# Worked example: minimum optical phonon frequency and volume per atom of crystals that contain fluorine

Using UPET at the PET-MAD-S 1.6 level, we computed the minimum optical phonon frequency and volume per atom of 11 crystals that contain fluorine. The table collects these results.

| crystal | min. optical phonon at Γ (cm⁻¹) | volume per atom (Å³) |
|---|---|---|
| MgHgH3F (Amm2) | −768.7 | 11.975 |
| AlSbP2F2 (P2/m) | −104.8 | 19.169 |
| NaBrF2 (R-3m) | −86.6 | 18.253 |
| SnPbBr2F2 (P4mm) | −85.0 | 22.044 |
| YAg2Te2F (Cmmm) | −82.9 | 26.251 |
| InBSF4 (F-43m) | −74.7 | 12.630 |
| Rb2NaBiF6 (P4/mmm) | −26.5 | 18.848 |
| HfTeF2 (P4/mmm) | 45.7 | 23.966 |
| La2BiClF2 (P4mm) | 52.0 | 22.731 |
| RbWAs2F (P4/mmm) | 56.7 | 21.436 |
| AlCuPt2F12 (P-1) | 81.6 | 12.069 |

Of the crystals in the table, AlCuPt2F12 has the highest minimum optical phonon frequency, 81.6 cm⁻¹, and MgHgH3F has the lowest, −768.7 cm⁻¹. For these crystals, the minimum optical phonon frequency and the volume per atom appear to vary independently of each other.

In the table of phonon frequencies, a negative value stands for an imaginary frequency. Whenever one appears, the structure is not stable in this form.